Below, the maximum zone-centre phonon frequency without LO shift, density and volume per atom are listed for 6 crystals that contain copper. These values were obtained from calculations with r2SCAN in GPAW. The mean atomic mass in the table was not calculated but follows from the formula of each crystal.

| crystal | structure | max. phonon at Γ, no LO shift (cm⁻¹) | density (g/cm³) | mean atomic mass (u) | volume per atom (Å³) |
|---|---|---|---|---|---|
| Cu3Pt2 | P-3m1 | 249.07 | 12.748 | 116 | 15.131 |
| CuSn | NiAs type | 233.08 | 8.114 | 91 | 18.650 |
| CuAg | CsCl type | 189.60 | 9.827 | 86 | 14.483 |
| ScCuTeS | Pmm2 | 377.29 | 5.128 | 67 | 21.708 |
| NaCu2 | cubic Laves | 246.13 | 5.418 | 50 | 15.333 |
| MgCu | CsCl type | 245.13 | 4.779 | 44 | 15.261 |

Of all crystals listed, Cu3Pt2 has the highest density, at 12.748 g/cm³, and MgCu the lowest, at 4.779 g/cm³. A tendency can be seen for the density to be higher where the mean atomic mass is higher. This does not hold for CuSn and CuAg. The mean atomic mass of CuSn is higher (91 u against 86 u), but its density is lower, at 8.114 g/cm³ against 9.827 g/cm³. The atoms of CuSn occupy more room than those of CuAg (18.650 Å³ against 14.483 Å³ per atom). As density is the mean atomic mass over the volume per atom, this is why CuSn is the less dense crystal even though its atoms are heavier.